### Computed band gap, elastic constant C12 and elastic constant C13 for crystals that contain barium

For 12 crystals that contain barium we calculated the band gap, elastic constant C12 and elastic constant C13 with PBE, using SIESTA. The results are collected in the table below.

| crystal | structure | band gap (eV) | C12 (GPa) | C13 (GPa) |
|---|---|---|---|---|
| Ba2Ag2SeC | P-6m2 | 0.0 | 75.29 | 25.4 |
| BaCd2Sb2 | P-3m1 | 0.0 | 26.52 | 26.0 |
| BaLi5 | P6/mmm | 0.0 | 7.78 | 8.4 |
| Ba4Sr | I4/m | 0.0 | 7.09 | 11.1 |
| BaCd2As2 | P-3m1 | 0.2 | 34.71 | 29.7 |
| BaCd2P2 | P-3m1 | 0.8 | 33.26 | 31.0 |
| BaInAs | P3m1 | 0.9 | 19.94 | 25.7 |
| BaSnS2 | R-3m | 1.4 | 26.63 | 37.2 |
| BaHgSe2 | R-3m | 1.7 | 16.87 | 20.0 |
| BaHgO2 | R-3m | 2.2 | 31.44 | 40.3 |
| BaHgS2 | R-3m | 2.2 | 19.05 | 23.8 |
| BaO2 | I4/mmm | 2.4 | 56.18 | 32.9 |

Values of the elastic constant C12 range from 7.09 GPa for Ba4Sr to 75.29 GPa for Ba2Ag2SeC. Broadly speaking, the elastic constant C12 follows the elastic constant C13: where one is higher, the other is usually higher. The comparison of BaSnS2 with Ba2Ag2SeC runs counter to this trend. Although BaSnS2 has the higher elastic constant C13 of the two (37.2 GPa against 25.4 GPa), its elastic constant C12 is lower (26.63 GPa against 75.29 GPa).